Crystals that contain oxygen: minimum direct gaps

For 10 crystals that contain oxygen, the minimum direct gaps were calculated with rev-vdW-DF2 using VASP, and the results are given below. Structural relaxation had been done earlier with PBE, and those structures were used as input. Mean atomic masses were taken from the formulas and did not come from the calculations.

```
crystal,structure,mean atomic mass (u),minimum direct gap (eV)
BaTiO3,P6_3/mmc,46.64,1.7
Cr2O3,R-3c,30.40,1.5
Hf3TiO8,P4/mmm,59.28,1.4
GaHO2,Pnma,25.68,3.3
NbCuO3,C2/m,40.89,1.2
Na2Bi2SO3,Imm2,68.00,1.6
Ba2ZrTiO6,P4/mmm,50.97,2.3
TaVO5,Pm,44.56,1.2
ZrTiO4,P4/nbm,33.85,2.9
HfTiPb2O6,P4mm,73.68,2.8
```

The minimum direct gap showed no clear dependence on mean atomic mass across the table.